# Point defects in crystals that contain aluminium compared by maximum atomic spin moment and gap between filled and empty levels

For 6 point defects in crystals that contain aluminium we give the maximum atomic spin moment and gap between filled and empty levels. All values were computed with revPBE using GPAW 26.7.0. The crystal structures had previously been relaxed with PBEsol.

```
crystal,crystal structure,defect,max. spin moment of an atom (μB),gap between filled and empty levels (eV)
YAl3O6,R3,"Hf-doped, cell of 40 atoms",0.485,0.07
AlN,Cmc2_1,"12.5% Cd, +3% biaxial strain in the (10-10) plane",0.104,0.00
Al2InP3,Imm2,"P vacancy (next to 2 Al and 2 In), cell of 29 atoms",0.059,0.09
Al4C3,R-3m,"Al vacancy (site 1 of 2), cell of 27 atoms",0.091,0.00
ScAl2GaO6,Cm,"Al vacancy (site 1 of 2), cell of 29 atoms",0.455,0.32
ScAlIn2O6,R3,"In vacancy (site 2 of 2), cell of 39 atoms",0.266,0.00
```

Of all the entries, Hf-doped YAl3O6 has the largest maximum atomic spin moment, at 0.485 μB. The smallest is that of the P vacancy in Al2InP3, at 0.059 μB. The maximum atomic spin moment and the gap between filled and empty levels appear unrelated for these crystals.